**The minimum direct gap and electron affinity of films with (11-20) faces as calculated**

The minimum direct gap and electron affinity shown in the table for 9 films with (11-20) faces are not measured but computed, using revTPSS as implemented in VASP 6.6.1. It should be kept in mind that the geometries come from a prior relaxation with PBE.

| crystal | crystal structure | film | minimum direct gap (eV) | electron affinity (eV) |
|---|---|---|---|---|
| CdMoSnO6(11-20) | P312 | 8.0 Å | 1.73 | 5.538 |
| BaSrF4(11-20) | R-3m | 6.4 Å | 5.43 | 0.736 |
| ZnHg4Se5(11-20) | R3m | 4.4 Å | 1.42 | 4.137 |
| Li4SeS(11-20) | R-3m | 4.2 Å | 3.63 | 1.672 |
| NaBiS2(11-20) | R-3m | 8.1 Å | 2.17 | 2.847 |
| YAlO3(11-20) | – | 11 Å, O at the surface | 4.18 | 2.292 |
| Mg4CdS5(11-20) | R3m | 4.1 Å | 3.39 | 3.203 |
| LaCuO2(11-20) | – | 8 Å, La at the surface | 2.29 | 1.405 |
| InAlSb2(11-20) | R3m | 4.5 Å | 1.43 | 3.745 |

The table suggests that the electron affinity runs against the minimum direct gap, so that a larger minimum direct gap generally goes along with a smaller electron affinity. A counterexample is provided by YAlO3(11-20), whose minimum direct gap of 4.18 eV is larger than the 2.29 eV of LaCuO2(11-20), while its electron affinity (2.292 eV) is nevertheless larger than the 1.405 eV of LaCuO2(11-20). BaSrF4(11-20) stands out with a minimum direct gap of 5.43 eV, the largest in the table, while the minimum direct gap of ZnHg4Se5(11-20), at 1.42 eV, is the smallest.